### Calculated effective hole mass, band gap and effective electron mass for crystals that contain cadmium

I ran PBE calculations in SIESTA 5.4.2 for 8 crystals that contain cadmium and collected their effective hole mass, band gap and effective electron mass in the table below. Structure relaxation was done earlier, with PBEsol.

| crystal | structure | hole mass (mₑ) | band gap (eV) | electron mass (mₑ) |
|---|---|---|---|---|
| AlInCdO4 | R3m | 2.687 | 1.1 | 0.224 |
| Mg2Zn2CdS5 | R3m | 0.599 | 2.0 | 0.200 |
| MgZn2CdO4 | P3m1 | 0.757 | 0.6 | 0.183 |
| MgCd3S4 | R3m | 0.415 | 1.6 | 0.167 |
| Zn5CdTe5S | P3m1 | 0.296 | 0.5 | 0.121 |
| Zn4Cd6TeSe3S6 | P1 | 0.274 | 1.2 | 0.119 |
| Zn4Cd6Te3SeS6 | P1 | 0.257 | 1.0 | 0.114 |
| Mg2ZnCd4Se7 | R3m | 0.351 | 1.1 | 0.112 |

Sorting by effective electron mass roughly sorts by effective hole mass too, since larger effective electron masses tend to come with larger effective hole masses. One pair that does not fit is Zn4Cd6TeSe3S6 (effective electron mass 0.119 mₑ, effective hole mass 0.274 mₑ) and Mg2ZnCd4Se7 (effective electron mass 0.112 mₑ, effective hole mass 0.351 mₑ). The effective electron mass of Zn4Cd6TeSe3S6 is larger, and still its effective hole mass is smaller. Taking only the 3 crystals that contain selenium, I get a mean effective electron mass of 0.115 mₑ, against 0.179 mₑ for all other entries.